Calculated formation energy, density and volume per atom of crystals of space group I4/mmm

Table 1 lists the formation energy, density and volume per atom of 10 crystals of space group I4/mmm, calculated at the PBEsol level with GPAW. Mean atomic masses were taken from the formulas and are not results of the calculations.

\begin{tabular}{lrrrr}
\hline
crystal & formation energy (eV/atom) & mean atomic mass (u) & density (g/cm³) & volume per atom (Å³) \\
\hline
La2PdO4 & -2.369 & 64.03 & 7.32 & 14.53 \\
CsBrF & -1.910 & 77.27 & 4.28 & 29.98 \\
Sr2Ca2AsPBr2 & -1.530 & 65.14 & 3.88 & 27.91 \\
CaPd2P2 & -0.909 & 62.97 & 6.39 & 16.37 \\
SrLi2Ta2Se7 & -0.884 & 84.68 & 6.27 & 22.43 \\
BaAg2Se2 & -0.860 & 102.20 & 7.10 & 23.92 \\
CeCu2Si2 & -0.604 & 64.68 & 6.76 & 15.88 \\
LiAu3 & -0.345 & 149.46 & 15.27 & 16.25 \\
SrTa2Ag2Te7 & -0.170 & 129.87 & 7.38 & 29.21 \\
Zr2Ag & -0.130 & 96.77 & 7.84 & 20.50 \\
\hline
\end{tabular}

There is a clear tendency for the density to be higher in crystals whose formation energy is higher. For SrLi2Ta2Se7 and La2PdO4, the trend does not hold: the formation energy is -0.884 eV/atom for SrLi2Ta2Se7 and -2.369 eV/atom for La2PdO4, whereas the density is 6.27 g/cm³ and 7.32 g/cm³, respectively, so the density of SrLi2Ta2Se7 is lower. Among the crystals listed, the highest density is found for LiAu3, at 15.27 g/cm³, while Sr2Ca2AsPBr2 has the lowest, at 3.88 g/cm³.